### Table of density of states near the Fermi level and Fermi velocity for crystals that contain rhodium

I calculated the density of states near the Fermi level and Fermi velocity for 10 crystals that contain rhodium with PBE, using CP2K, and list the results below. I did not calculate the mean atomic mass. It follows from the chemical formula.

```
crystal,DOS within 0.2 eV of the Fermi level (states/eV per atom),mean atomic mass (u),mean Fermi velocity (×10⁵ m/s)
RhRu (C2/m),1.156,102.0,5.09
NbRh (Pmma),1.056,97.9,3.91
Rh3Ge (Cu3Au type),1.264,95.3,2.36
Zn2RhRu (Heusler),1.310,83.7,3.26
LiRh3 (Imm2),0.905,78.9,3.98
Cu2Rh (I4/mmm),1.107,76.7,3.08
Ni2Rh (CdI2 type),1.455,73.4,2.95
Al2CuRh (P2/m),0.345,55.1,6.84
Al2CuRh (P4mm),0.436,55.1,4.81
Al2CoRh (P4/mmm),0.300,54.0,4.11
```

On the whole, the density of states near the Fermi level falls as the Fermi velocity rises, though not for every pair. RhRu goes against this. Its Fermi velocity is higher than that of LiRh3 (5.09 ×10⁵ m/s against 3.98 ×10⁵ m/s), yet its density of states near the Fermi level is higher (1.156 states/eV per atom against 0.905 states/eV per atom). I find the largest value of density of states near the Fermi level for Ni2Rh, 1.455 states/eV per atom, and the smallest for Al2CoRh, 0.300 states/eV per atom. I find a mean density of states near the Fermi level of 0.360 states/eV per atom for the 3 crystals that contain aluminium and of 1.179 states/eV per atom for the remainder.